## Comparison of surface energy and mean nearest-neighbour distance across films with (001) faces

For 9 films with (001) faces, the surface energy and mean nearest-neighbour distance were calculated with PET-OMat-S in UPET. The results follow.

```
crystal	crystal structure	film	surface energy (J/m²)	mean nearest-neighbour distance (Å)
Co3Ni2Pt(001)	I4_1/amd	15.8 Å	2.507	2.50
Hf2Au(001)	I4/mmm	17.3 Å	2.341	2.94
Ta3Si4Ge2(001)	C222	13.2 Å	2.068	2.61
Fe2CoNi(001)	Cmcm	8.1 Å	2.056	2.41
TaNb2(001)	Fmmm	21.1 Å	1.922	2.82
SnO2(001)	rutile	4.8 Å	1.917	1.99
FeSb2(001)	Pnnm	6.6 Å	0.912	2.49
PdSb2(001)	Pa-3	6.5 Å	0.527	2.62
BaSi2(001)	P4_332	8.3 Å	0.509	2.69
```

The largest mean nearest-neighbour distance in the table belongs to Hf2Au(001) (2.94 Å), the smallest to SnO2(001) (1.99 Å). Sorting by mean nearest-neighbour distance gives no consistent order in surface energy.